Values of density and effective hole mass are given for 10 crystals that contain tin. All were calculated with rev-vdW-DF2 in VASP.

| crystal | structure | density (g/cm³) | hole mass (mₑ) |
|---|---|---|---|
| ZrSn2SeS5 | P3m1 | 4.49 | 0.587 |
| SnPb3O4 | I4mm | 8.41 | 2.908 |
| SnO | Cmc2_1 | 6.22 | 0.883 |
| SnPbTeSe | Pmn2_1 | 7.14 | 0.239 |
| PtSnS4 | P2/m | 5.92 | 0.549 |
| Sn8Se3S5 | Cm | 5.44 | 0.336 |
| ZrHfSn2Se4S4 | P3m1 | 5.37 | 0.607 |
| GeSnBi4Te8 | C2/m | 7.29 | 0.085 |
| CaSnCl4 | P4/nmm | 3.24 | 1.520 |
| Ge5Sn3Se8 | P1 | 5.59 | 0.398 |

Across the table, the density ranges from 3.24 g/cm³ for CaSnCl4 to 8.41 g/cm³ for SnPb3O4. Between density and effective hole mass there is no evident correlation here.